## Calculated transverse speed of sound, density, maximum zone-centre phonon frequency without LO shift and volume per atom of crystals of space group R-3 that contain oxygen

The transverse speed of sound, density, maximum zone-centre phonon frequency without LO shift and volume per atom shown below were computed for 9 crystals of space group R-3 that contain oxygen using PET-OMat-S in UPET 0.3.1.

```
crystal    transverse speed of sound (km/s)  density (g/cm³)  max. phonon at Γ, no LO shift (cm⁻¹)  volume per atom (Å³)
Ca2LaFeO6                              3.23             4.51                                   543                 13.65
Ag2WSnO6                               2.92             8.17                                   817                 12.49
TiRuBi2O6                              2.55             8.91                                   629                 12.35
CaMnO3                                 3.92             3.95                                   630                 12.01
La2AlRuO6                              3.01             7.00                                   707                 11.90
LiNbO3                                 2.72             4.22                                   751                 11.62
MgOsO3                                 2.78             8.06                                   714                 10.82
FeNiC2O6                               3.72             3.99                                  1378                  9.76
Li8TaO6                                3.57             4.16                                   677                  8.86
```

- On the whole, the transverse speed of sound is lower where the density is higher, although the trend is not strict.
- An example of an exception is provided by Ag2WSnO6 and LiNbO3. The density is higher for Ag2WSnO6 (8.17 g/cm³) than for LiNbO3 (4.22 g/cm³), but the transverse speed of sound is higher for Ag2WSnO6, at 2.92 km/s against 2.72 km/s.
- The transverse speed of sound ranges from 2.55 km/s for TiRuBi2O6 to 3.92 km/s for CaMnO3.
- A similar density does not guarantee a similar transverse speed of sound. For LiNbO3 and Li8TaO6, the densities are 4.22 g/cm³ and 4.16 g/cm³, while the transverse speeds of sound are 2.72 km/s and 3.57 km/s.

Whether all of these crystals can be prepared is not something these calculations can show, and a number of them exist only on paper.